Table of surface energy relative to the bulk and H2 and band gap for films with (110) faces

For each of 8 films with (110) faces, the table gives the surface energy relative to the bulk and H2 and band gap as calculated with r2SCAN in VASP.

```
crystal,crystal structure,film,surface energy against bulk and H2 (J/m²),band gap (eV)
C(110),diamond,"3.8 Å, H-capped",-0.79,3.208
GeSn(110),zinc blende,"10.8 Å, H-capped",0.44,0.768
SiGe(110),zinc blende,"7.9 Å, H-capped",0.23,1.480
SiGe2Sn(110),I-42d,"6.3 Å, H-capped",0.33,1.609
Ge(110),Ia-3,"9.8 Å, H-capped",0.34,0.201
Si(110),Ia-3,"9.3 Å, H-capped",0.05,0.774
SiC(110),zinc blende,"9.2 Å, H-capped",-0.04,2.414
Si3Sn(110),C2/m,"11.6 Å, H-capped",0.25,1.368
```

No crystal in the table exceeds GeSn(110) in surface energy relative to the bulk and H2 (0.44 J/m²), and none falls below C(110) (-0.79 J/m²). A higher surface energy relative to the bulk and H2 mostly goes with a smaller band gap in these crystals. A deviation: SiGe2Sn(110) has surface energy relative to the bulk and H2 0.33 J/m² and band gap 1.609 eV, while Si(110) has surface energy relative to the bulk and H2 0.05 J/m² and band gap 0.774 eV. Although the surface energy relative to the bulk and H2 of SiGe2Sn(110) is higher, its band gap is larger. The 4 crystals that contain germanium have a mean surface energy relative to the bulk and H2 of 0.34 J/m², the remaining ones -0.13 J/m².